The table lists the density, mean nearest-neighbour distance and minimum direct gap of 10 crystals of space group I4mm, calculated with WC in SIESTA 5.4.2.

| crystal | density (g/cm³) | mean nearest-neighbour distance (Å) | minimum direct gap (eV) |
|---|---|---|---|
| Na6PbO5 | 4.18 | 2.256 | 1.1 |
| ZrWO5 | 4.33 | 1.870 | 1.3 |
| Li6PbO5 | 4.45 | 1.967 | 1.5 |
| TaNbO5 | 4.45 | 1.907 | 1.2 |
| WSnO5 | 4.79 | 1.861 | 1.8 |
| ZrTiGe2O6 | 4.80 | 1.960 | 2.5 |
| TaSbO5 | 4.82 | 1.902 | 1.6 |
| HfWO5 | 5.49 | 1.865 | 1.4 |
| SrLaGaO4 | 6.42 | 2.112 | 3.5 |
| ZrTiPb2O6 | 8.10 | 2.075 | 2.5 |

Where the minimum direct gap is larger, the density is mostly higher too. The tendency does not hold for WSnO5 and HfWO5: the minimum direct gap of WSnO5 is larger (1.8 eV against 1.4 eV), but its density, 4.79 g/cm³, is lower than that of HfWO5, 5.49 g/cm³. Of the crystals listed, ZrTiPb2O6 has the highest density, at 8.10 g/cm³, and Na6PbO5 the lowest density, at 4.18 g/cm³.